Films with (10-10) faces: electron affinity, minimum direct gap and ionisation energy

The table that follows gathers 15 films with (10-10) faces together with their electron affinity, minimum direct gap and ionisation energy. The values are not measured but calculated, with PBE0@PBE as implemented in GPAW. I did not relax the structures with the method used for the properties but beforehand, with PBEsol.

| crystal | crystal structure | film | electron affinity (eV) | minimum direct gap (eV) | ionisation energy (eV) |
|---|---|---|---|---|---|
| GaN(10-10) | – | 8 Å, Ga at the surface | 3.4 | 3.6 | 6.910 |
| Zn2SeS(10-10) | P6_3mc | 6.7 Å | 3.1 | 3.6 | 6.685 |
| AlP(10-10) | wurtzite | 13.4 Å | 3.4 | 3.4 | 6.521 |
| GaIn3N4(10-10) | – | 12 Å, Ga at the surface | 5.0 | 1.5 | 6.462 |
| ZnTe(10-10) | wurtzite | 11.1 Å | 2.7 | 3.3 | 6.011 |
| GaP(10-10) | wurtzite | 13.3 Å | 3.3 | 2.9 | 5.982 |
| MgZnO2(10-10) | R-3m | 5.2 Å | 2.8 | 3.0 | 5.823 |
| GaAs(10-10) | wurtzite | 6.9 Å | 3.3 | 2.4 | 5.674 |
| AlSb(10-10) | wurtzite | 7.5 Å | 3.2 | 2.4 | 5.583 |
| CdPbS2(10-10) | R-3m | 3.5 Å | 3.1 | 2.3 | 5.111 |
| NaS(10-10) | P-62m | 17.6 Å | 2.5 | 3.0 | 4.749 |
| KMgSb(10-10) | P6_3mc | 4.2 Å | 2.1 | 2.8 | 4.260 |
| K2Sn2SbAs(10-10) | – | 7 Å, Sb at the surface | 2.6 | 1.6 | 3.953 |
| Sr2MgH6(10-10) | P-3m1 | 18.7 Å | 0.7 | 3.1 | 3.848 |
| KSnAs(10-10) | – | 7 Å, As at the surface | 2.3 | 1.7 | 3.806 |

The electron affinity ranges from 0.7 eV for Sr2MgH6(10-10) to 5.0 eV for GaIn3N4(10-10). On the whole, crystals with a larger electron affinity also have a higher ionisation energy, although the rule is not without exceptions. I note an exception in AlSb(10-10) and ZnTe(10-10). Although AlSb(10-10) has a larger electron affinity (3.2 eV) than ZnTe(10-10) (2.7 eV), its ionisation energy of 5.583 eV is lower than the 6.011 eV found for ZnTe(10-10). The 3 crystals that contain magnesium have a mean electron affinity of 1.9 eV, the others one of 3.2 eV.